Calculations with r2SCAN, carried out in VASP, provide the gap between filled and empty levels and maximum atomic spin moment of the 9 point defects in crystals that contain calcium listed below. The geometries were taken from an earlier relaxation with PBEsol.

```
crystal,crystal structure,defect,gap between filled and empty levels (eV),max. spin moment of an atom (μB)
CaFeSi2O6,C2/c,8.33% N,0.756,3.9
CaMgZnO3,P3m1,"Zn vacancy, cell of 23 atoms",0.112,0.4
CaF2,Pnma,"Ca vacancy, cell of 23 atoms",0.000,0.4
CaV2O6,C2/m,"W-doped, cell of 27 atoms",0.030,0.3
CaY2Te2Se2,P2/m,"Bi-doped, cell of 28 atoms",0.448,0.3
Ca2GeO4,P2_1/c,"Cl-doped, cell of 28 atoms",0.990,0.3
Na3Ca2LiI2N2,Fmmm,"Sb-doped, cell of 30 atoms",0.409,0.2
CaH2CClO3,C2/m,"Cl vacancy, cell of 31 atoms",0.032,0.1
Ca2AsCl,P3m1,"Cl vacancy, cell of 35 atoms",0.612,0.0
```

At 3.9 μB, the maximum atomic spin moment of CaFeSi2O6 with 8.33% N is the largest in this set. That of the Cl vacancy in Ca2AsCl, at 0.0 μB, is the smallest. From these data, no systematic connection between gap between filled and empty levels and maximum atomic spin moment can be identified.